# Results for point defects in crystals that contain germanium: distance to the site's neighbours and change in volume per atom

Below you will find distance to the site's neighbours and change in volume per atom of 10 point defects in crystals that contain germanium. The numbers come from GFN1-xTB calculations run in tblite 0.8.0.

```
crystal,crystal structure,defect,mean distance to neighbours (Å),change in volume (%)
Co8Si7Ge,R3,6.25% Ru,2.646,1.7
Ge,diamond,6.25% Al,2.496,1.1
SiGe,P-6m2,"Ga-doped, cell of 32 atoms",2.511,1.0
SiGe2,P3m1,"Al-doped, +4.5% biaxial strain in the (0001) plane, cell of 24 atoms",2.530,0.8
SiGe3,Cm,5.56% Ga,2.544,0.6
Si5Ge3,Cm,8.33% Al,2.495,0.6
Ge5Sn3,Pmc2_1,10% As,2.576,0.2
SiGe15,Pm,3.33% P,2.521,-0.6
SiGe5Sn2,P3m1,12.5% In,2.673,-0.6
SiGeSn,P-3m1,"B-doped, cell of 24 atoms",2.204,-3.5
```

- The change in volume per atom is largest for Co8Si7Ge with 6.25% Ru, at 1.7 %, and smallest for B-doped SiGeSn, at −3.5 %.
- We could not find any clear link between change in volume per atom and distance to the site's neighbours in these results.
- The 3 crystals that contain tin have a mean change in volume per atom of −1.3 %, against 0.7 % for the rest.